Using the unnamed code with PBEsol, we obtained the mean nearest-neighbour distance and formation energy of 14 crystals that contain tin, listed in the table below.

| crystal | structure | mean nearest-neighbour distance (Å) | formation energy (eV/atom) |
|---|---|---|---|
| SnPb3 | I-42d | 3.117 | 0.0887 |
| InSn | NiAs type | 3.059 | 0.0737 |
| Ag3Sn | Pmmn | 2.919 | -0.0514 |
| CuAg6Pd5Sn4 | Fmm2 | 2.790 | -0.2354 |
| Cu3Ag6Pd3Sn4 | Cm | 2.766 | -0.1342 |
| NiPd5Sn8 | P1 | 2.675 | -0.4699 |
| Cu3Ag3Sn2 | P2_1/m | 2.658 | 0.0056 |
| Ni2PdSn4 | P1 | 2.611 | -0.3513 |
| NiCuAgSn | P2_1/m | 2.574 | -0.0320 |
| NiSn | NiAs type | 2.550 | -0.3046 |
| SnO2 | fluorite | 2.202 | -1.5138 |
| Sr2TiSnO6 | I4/m | 2.089 | -2.7814 |
| Zr4Ti3SnO16 | Pmm2 | 2.019 | -3.0596 |
| Li6SiSn2F18 | P3 | 1.896 | -2.8754 |

Of all entries, SnPb3 has the largest mean nearest-neighbour distance, 3.117 Å, and Li6SiSn2F18 the smallest, 1.896 Å. The table shows a tendency for the formation energy to rise along with the mean nearest-neighbour distance. An exception appears between CuAg6Pd5Sn4 (mean nearest-neighbour distance 2.790 Å, formation energy -0.2354 eV/atom) and Cu3Ag3Sn2 (mean nearest-neighbour distance 2.658 Å, formation energy 0.0056 eV/atom). The mean nearest-neighbour distance is larger for CuAg6Pd5Sn4, but its formation energy is lower.